Table of electron affinity and ionisation energy for films with (001) faces that contain oxygen

Listed below are 6 films with (001) faces that contain oxygen. For each, the electron affinity and ionisation energy were calculated with PBE+D3, using VASP. The structures used here come from an earlier relaxation with PBEsol.

```
crystal,crystal structure,film,electron affinity (eV),ionisation energy (eV)
Sr2Cd3O5(001),–,"12 Å, Sr at the surface",2.27,3.0
Ba2PbO4(001),I4/mmm,19.9 Å,2.57,4.0
Al2O3(001),C2/m,21.9 Å,3.72,6.6
Mg2Cd3O5(001),–,"12 Å, Mg at the surface",4.32,4.9
SiO2(001),P4_12_12,7.0 Å,4.45,8.1
TeO2(001),P4_32_12,5.6 Å,4.70,5.9
```

A higher ionisation energy tends to go with a larger electron affinity. The rule does not hold for every pair. Al2O3(001) and Mg2Cd3O5(001) go against this tendency. Al2O3(001) has the higher ionisation energy of the two (6.6 eV against 4.9 eV). Yet its electron affinity is smaller (3.72 eV against 4.32 eV). Among these crystals, the electron affinity is largest for TeO2(001) (4.70 eV). It is smallest for Sr2Cd3O5(001) (2.27 eV).